This table summarises the band gap, maximum atomic spin moment and volume per atom of 6 crystals that contain oxygen. The values are not measured but were calculated with MS2 in VASP.

| crystal | structure | band gap (eV) | max. spin moment of an atom (μB) | volume per atom (Å³) |
|---|---|---|---|---|
| VO | P-62m | 0.0 | 1.198 | 9.88 |
| BaFeO3 | cubic perovskite | 0.0 | 3.013 | 11.97 |
| SrRuO3 | cubic perovskite | 0.0 | 1.369 | 12.30 |
| BaSr2Ru3O9 | Cmmm | 0.0 | 1.344 | 12.43 |
| Ba2NbRuO6 | P4/mmm | 0.0 | 0.835 | 13.47 |
| CrReO4 | P-43m | 0.0 | 3.746 | 13.79 |

Comparing the maximum atomic spin moment with the volume per atom across the table reveals no consistent pattern. At the extremes of the table are CrReO4, whose volume per atom of 13.79 Å³ is the largest volume per atom listed, and VO, whose volume per atom of 9.88 Å³ is the smallest volume per atom.